### Computed Poisson's ratio, volume per atom and Young's modulus of crystals of two elements

We calculated the Poisson's ratio, volume per atom and Young's modulus of 14 crystals of two elements with r2SCAN, using VASP 6.6.1, and collected the results in the table below.

| crystal | structure | Poisson's ratio | volume per atom (Å³) | Young's modulus (GPa) |
|---|---|---|---|---|
| MnPt | R-3m | 0.35 | 15.1 | 156 |
| VSe | WC type | 0.22 | 15.4 | 241 |
| AlP | WC type | 0.35 | 16.6 | 88 |
| PtGe2 | Pnnm | 0.30 | 17.7 | 156 |
| BeS2 | Cccm | 0.35 | 20.9 | 37 |
| ThSc3 | Cu3Au type | 0.25 | 26.7 | 81 |
| BeSe | wurtzite | 0.22 | 17.3 | 135 |
| ThPt2 | cubic Laves | 0.33 | 19.8 | 193 |
| PdSi | Pmmn | 0.34 | 14.2 | 159 |
| BaSi2 | P4_332 | 0.22 | 25.5 | 95 |
| PbF2 | fluorite | 0.36 | 17.3 | 67 |
| Ni3Si | Cu3Au type | 0.29 | 10.4 | 302 |
| TaIr5 | C2/m | 0.26 | 14.8 | 507 |
| SrSe | rock salt | 0.23 | 30.9 | 73 |

The Young's modulus and the volume per atom mostly move in opposite directions here. A crystal with a higher Young's modulus usually has a smaller volume per atom. One exception is ThPt2 compared with AlP: ThPt2 has the higher Young's modulus of the two (193 GPa against 88 GPa), yet its volume per atom is larger (19.8 Å³ against 16.6 Å³). The same happens with BaSi2 and PbF2. The Young's modulus of BaSi2, at 95 GPa, is higher than the 67 GPa of PbF2, but the volume per atom of BaSi2 is larger, at 25.5 Å³ against 17.3 Å³.